### Table of crystals of space group Pmm2 that contain selenium with their Poisson's ratio, lattice parameter a and minimum optical phonon frequency

The table lists the Poisson's ratio, lattice parameter a and minimum optical phonon frequency of 7 crystals of space group Pmm2 that contain selenium, calculated with PET-OMAD-S in UPET 0.3.1.

| crystal | Poisson's ratio | a (Å) | min. optical phonon at Γ (cm⁻¹) |
|---|---|---|---|
| CdHgTeSe | 0.37 | 4.46 | 20.0 |
| Cd2Hg2Te2SeS | 0.38 | 4.41 | 15.1 |
| Mg2Hg2Te2SeS | 0.38 | 4.39 | 15.5 |
| ZnCdTeSe | 0.34 | 4.25 | 46.0 |
| MgZn5Se6 | 0.31 | 4.01 | 41.8 |
| BeCdTeSe | 0.31 | 4.00 | 64.3 |
| BeCdSeS | 0.31 | 3.74 | 82.7 |

When we move to crystals whose Poisson's ratio is higher, the minimum optical phonon frequency mostly becomes lower. The tendency does not hold for ZnCdTeSe and MgZn5Se6. Although ZnCdTeSe has a higher Poisson's ratio (0.34 against 0.31), its minimum optical phonon frequency is higher than that of MgZn5Se6 (46.0 cm⁻¹ against 41.8 cm⁻¹). Of all entries, BeCdSeS has the highest minimum optical phonon frequency, at 82.7 cm⁻¹, and Cd2Hg2Te2SeS the lowest minimum optical phonon frequency, at 15.1 cm⁻¹. Calculations of this kind do not show whether all of these crystals can be made, and some of them exist only on paper.